The table lists the Young's modulus, Poisson's ratio and bulk modulus of 6 crystals of the Cu3Au type that contain scandium, which we calculate with PBEsol in Quantum ESPRESSO 7.5. The column for the mean atomic mass follows from each formula and needs no calculation.

| crystal | Young's modulus (GPa) | Poisson's ratio | bulk modulus (GPa) | mean atomic mass (u) |
|---|---|---|---|---|
| ScGa3 | 112.2 | 0.27 | 83.12 | 64 |
| ScPd3 | 188.4 | 0.31 | 169.68 | 91 |
| Li3Sc | 17.2 | 0.38 | 23.24 | 16 |
| ScRh3 | 246.1 | 0.31 | 213.57 | 88 |
| LaSc3 | 42.5 | 0.34 | 45.61 | 68 |
| ScPt3 | 284.1 | 0.29 | 229.56 | 158 |

The Young's modulus follows the bulk modulus strictly: the two orders agree from first to last. Among the crystals, ScPt3 reaches the highest Young's modulus with 284.1 GPa, while Li3Sc shows the lowest Young's modulus with 17.2 GPa.